The table below lists the formation energy, minimum optical phonon frequency and mean nearest-neighbour distance of 13 crystals that contain phosphorus, calculated with PBEsol in VASP.

| crystal | structure | formation energy (eV/atom) | min. optical phonon at Γ (cm⁻¹) | mean nearest-neighbour distance (Å) |
|---|---|---|---|---|
| Ba2LaPO6 | Fm-3m | −2.8615 | 116.13 | 2.0398 |
| Ca3P2 | P-3m1 | −1.1291 | 142.94 | 2.8631 |
| Nb3AsP2 | Fdd2 | −0.9746 | 129.38 | 2.5312 |
| CaMg2PN | P4/mmm | −0.8868 | −134.12 | 2.3121 |
| Ca3Ag3AsP2 | P-62m | −0.8102 | 82.65 | 2.7397 |
| Al3CuP2S2 | P-4m2 | −0.6910 | 71.81 | 2.3127 |
| YAlAsP | R3m | −0.6514 | 35.26 | 2.4767 |
| Cd2PI | R3m | −0.2551 | 33.97 | 2.5900 |
| In4AsP3 | Cm | −0.1969 | 46.82 | 2.5538 |
| Zn2PBr | P-6m2 | −0.1145 | −121.13 | 2.4838 |
| In4As2PN | Cm | −0.0207 | 30.86 | 2.3842 |
| Na6PN | P-6m2 | 0.0189 | −42.67 | 2.6413 |
| AlSb2P3 | I-4m2 | 0.1414 | −40.41 | 2.5048 |

Of all entries, Ca3P2 shows the highest minimum optical phonon frequency, 142.94 cm⁻¹, and CaMg2PN the lowest, −134.12 cm⁻¹. In general, a higher formation energy is accompanied by a lower minimum optical phonon frequency. One departure from the trend involves In4AsP3 and CaMg2PN: In4AsP3 has the higher formation energy of the two (−0.1969 eV/atom versus −0.8868 eV/atom) but the higher minimum optical phonon frequency (46.82 cm⁻¹ versus −134.12 cm⁻¹). Those 3 crystals that contain nitrogen show a mean minimum optical phonon frequency of −48.64 cm⁻¹, whereas the others show 49.74 cm⁻¹.

The table reports imaginary phonon frequencies as negative numbers. Where such a value occurs, the corresponding structure is not stable in this form.